# Computed density of states near the Fermi level and maximum atomic spin moment for films that contain cobalt

This table gives the density of states near the Fermi level and maximum atomic spin moment of 8 films that contain cobalt. All values were calculated with r2SCAN using the unnamed plane-wave code. The crystal structures had been relaxed with PBE before these calculations.

| crystal | crystal structure | film | DOS within 0.2 eV of the Fermi level (states/eV per atom) | max. spin moment of an atom (μB) |
|---|---|---|---|---|
| Fe2CoNi(100) | Imm2 | 7.4 Å | 0.87 | 3.11 |
| Co2CuAg(110) | P4mm | 7.6 Å | 0.54 | 2.05 |
| FeCo3B2(110) | Fmm2 | 5.5 Å | 0.59 | 2.85 |
| ScTaFeCo(110) | P4mm | 4.3 Å | 0.80 | 2.23 |
| CoSi(110) | CsCl type | 5.9 Å | 0.43 | 0.80 |
| Al2CoNi(110) | P4/mmm | 10.2 Å | 0.44 | 1.07 |
| Co5Ag2(0001) | – | 14 Å, Ag at the surface | 0.69 | 1.94 |
| Co2Si(100) | Pnma | 9.8 Å | 0.64 | 1.74 |

The maximum atomic spin moment and the density of states near the Fermi level mostly rise together in this table: a larger maximum atomic spin moment usually goes with a higher density of states near the Fermi level. This does not hold for Co2CuAg(110) and Co2Si(100). Although the maximum atomic spin moment of Co2CuAg(110) is larger (2.05 μB compared with 1.74 μB), its density of states near the Fermi level of 0.54 states/eV per atom is lower than the 0.64 states/eV per atom of Co2Si(100).